## Computed Debye temperature, formation energy and shear modulus of crystals of space group C2

This log entry collects the Debye temperature, formation energy and shear modulus of 11 crystals of space group C2, calculated at the MACE-MPA-0 level in MACE 0.3.16. The mean atomic mass follows from the formula alone and is not an output of the runs.

| crystal | mean atomic mass (u) | elastic Debye temperature (K) | formation energy (eV/atom) | shear modulus (GPa) |
|---|---|---|---|---|
| Al5BO | 23 | 453.4 | −0.432 | 27.38 |
| Ge2CO6 | 28 | 459.4 | −1.512 | 39.50 |
| Mg3ZnGe4O12 | 31 | 541.8 | −2.156 | 61.14 |
| SiSn3O8 | 43 | 399.4 | −1.941 | 42.90 |
| CoNi3B2 | 43 | 574.3 | −0.271 | 102.25 |
| MgZn3Cd2O6 | 45 | 334.4 | −1.605 | 31.04 |
| ZrHfTi2Cr2N6 | 46 | 545.2 | −1.288 | 94.94 |
| K2FeCoSe4 | 64 | 150.7 | −0.626 | 7.19 |
| BaZn3Pb2O6 | 70 | 236.8 | −1.561 | 22.74 |
| Zn2Cu4GeSnSe8 | 76 | 238.6 | −0.383 | 22.47 |
| ZrHf5O2 | 127 | 291.5 | −1.438 | 61.99 |

Of all entries, CoNi3B2 comes out with the highest Debye temperature (574.3 K) and K2FeCoSe4 with the lowest Debye temperature (150.7 K). On the whole, shear modulus and Debye temperature rise together. Where the shear modulus is higher, the Debye temperature is mostly higher too. An exception is ZrHf5O2 against Al5BO. Its shear modulus is higher (61.99 GPa against 27.38 GPa), yet its Debye temperature is lower (291.5 K against 453.4 K). The shear modulus of Mg3ZnGe4O12 is 61.14 GPa, close to the 61.99 GPa of ZrHf5O2, yet the Debye temperature is 541.8 K for one and 291.5 K for the other.